Below you will find 14 crystals that contain iodine. Their mean nearest-neighbour distances were computed with r2SCAN+D4 in VASP. Unlike the other columns, the mean atomic mass is taken from the formula and not from the calculations.

```
crystal	structure	mean atomic mass (u)	mean nearest-neighbour distance (Å)
Cu2ICl	P-4m2	72.36	2.410
NaI	I4_1/amd	74.95	3.097
NaI	P6_3/mmc	74.95	3.108
KI	rock salt	83.00	3.528
BeI2	Ibam	87.60	2.423
CuI	zinc blende	95.22	2.594
ZnCdI2Br2	Pmm2	98.57	2.601
RbI	rock salt	106.18	3.682
CsRbIBr	P4/mmm	106.30	3.647
NaInI4	P3m1	107.57	3.095
SbSeI	Pnma	109.21	2.792
CaCdI4	P2/m	110.01	3.045
Au2ICl	P4mm	139.07	2.819
BiI	C2/m	167.94	3.085
```

In this table there is no clear relation between mean nearest-neighbour distance and mean atomic mass. The mean nearest-neighbour distance of NaInI4 (3.095 Å) is very close to that of BiI (3.085 Å). Their mean atomic mass, 107.57 u and 167.94 u, is clearly different.